### Table of Fermi velocity and density of states near the Fermi level for crystals of space group I-4m2

This table covers Fermi velocity and density of states near the Fermi level for 9 crystals of space group I-4m2. The numbers come from calculations. They were run in FLEUR MaX-R8.1 with PBEsol. The atomic mass values are not results of the calculations. They follow from the composition in the formula.

| crystal | mean atomic mass (u) | mean Fermi velocity (×10⁵ m/s) | DOS within 0.2 eV of the Fermi level (states/eV per atom) |
|---|---|---|---|
| SiSn | 73.4 | 12.55 | 0.398 |
| AlCuRu2 | 73.2 | 2.62 | 0.957 |
| PdPtGe | 124.7 | 9.80 | 0.275 |
| MgGaCd | 68.8 | 11.21 | 0.426 |
| GePb | 139.9 | 11.81 | 0.502 |
| NiPtSi | 94.0 | 5.65 | 0.509 |
| MnFeNi2 | 57.0 | 2.40 | 0.954 |
| TiGaAgRu | 81.6 | 3.74 | 0.610 |
| InSb | 118.3 | 12.08 | 0.407 |

A higher Fermi velocity mostly goes with a lower density of states near the Fermi level. The link is not strict. Not every pair fits. GePb has the higher Fermi velocity, 11.81 ×10⁵ m/s compared with 9.80 ×10⁵ m/s for PdPtGe. Its density of states near the Fermi level, 0.502 states/eV per atom, is higher than the 0.275 states/eV per atom of PdPtGe. SiSn has the highest Fermi velocity in the table, at 12.55 ×10⁵ m/s. MnFeNi2 has the lowest, at 2.40 ×10⁵ m/s.